Calculated maximum gap near the Fermi level, change in volume per atom and distance to the site's neighbours for point defects in crystals that contain zinc

Below are maximum gap near the Fermi level, change in volume per atom and distance to the site's neighbours of 12 point defects in crystals that contain zinc. All values were calculated in VASP with PBEsol.

<table>
<tr><th>crystal</th><th>crystal structure</th><th>defect</th><th>max. gap near the Fermi level (eV)</th><th>change in volume (%)</th><th>mean distance to neighbours (Å)</th></tr>
<tr><td>MgZnSe2</td><td>Cm</td><td>25% N</td><td>0.56</td><td>-17.02</td><td>1.981</td></tr>
<tr><td>ZnCdTe2</td><td>P3m1</td><td>Cu-doped, cell of 36 atoms</td><td>0.60</td><td>-2.15</td><td>2.543</td></tr>
<tr><td>MgZnTe2</td><td>P3m1</td><td>P-doped, cell of 36 atoms</td><td>1.30</td><td>-1.87</td><td>2.421</td></tr>
<tr><td>ZnGeN2</td><td>R-3m</td><td>Mg-doped, cell of 28 atoms</td><td>0.92</td><td>-0.04</td><td>2.213</td></tr>
<tr><td>MgZn3Te4</td><td>Amm2</td><td>25% Sb, −0.75% biaxial strain in the (001) plane</td><td>0.68</td><td>0.12</td><td>2.651</td></tr>
<tr><td>Zn2SiSnN4</td><td>Pc</td><td>12.5% Al</td><td>1.51</td><td>0.23</td><td>1.914</td></tr>
<tr><td>Mg5Zn2O7</td><td>R-3m</td><td>6.67% Al</td><td>2.83</td><td>1.24</td><td>1.975</td></tr>
<tr><td>ZnCdSe2</td><td>P-4m2</td><td>Al-doped, cell of 32 atoms</td><td>0.69</td><td>1.41</td><td>2.439</td></tr>
<tr><td>ZnBe3O4</td><td>I-42m</td><td>Li-doped, +0.5% biaxial strain in the (001) plane, cell of 40 atoms</td><td>4.12</td><td>1.95</td><td>1.862</td></tr>
<tr><td>ZnCdSeS</td><td>P3m1</td><td>Cl-doped, cell of 36 atoms</td><td>0.55</td><td>2.41</td><td>2.724</td></tr>
<tr><td>ZnS</td><td>R3m</td><td>20% Ga</td><td>1.14</td><td>4.06</td><td>2.362</td></tr>
<tr><td>MgZnO2</td><td>P3m1</td><td>16.7% Cl</td><td>0.66</td><td>12.04</td><td>2.591</td></tr>
</table>

At 12.04 %, the change in volume per atom of MgZnO2 with 16.7% Cl is the largest change in volume per atom in the table. At -17.02 %, that of MgZnSe2 with 25% N is the smallest change in volume per atom. Across the table, distance to the site's neighbours and change in volume per atom vary without a clear relation. Averaged over the 3 crystals that contain oxygen, the change in volume per atom is 5.08 %. Over the others it is -1.43 %.